The table gives band gaps of 9 crystals of two elements. These are calculated values, obtained with B3PW91 in VASP. Structures were not relaxed in these runs. They had been relaxed earlier with HSE06. The mean atomic mass is not a calculated result. It follows from the formula.

```
crystal	structure	band gap (eV)	mean atomic mass (u)
BeS	P4_2/mnm	4.69	21
PtS	P4_2/m	1.53	114
ZnS	P6_3mc	3.58	49
BeTe	zinc blende	3.10	68
WO3	P4/ncc	2.37	58
MoO3	P4/ncc	1.73	36
Al2O3	R-3c	8.44	20
BeO	P4_2/mnm	9.49	13
PtSe	P4_2/m	1.25	137
```

Crystals with a higher mean atomic mass mostly have a smaller band gap. BeTe and MoO3 go against this. BeTe has the higher mean atomic mass (68 u against 36 u), yet its band gap is larger: 3.10 eV against 1.73 eV. BeO has the largest band gap in the table, at 9.49 eV. PtSe has the smallest, at 1.25 eV.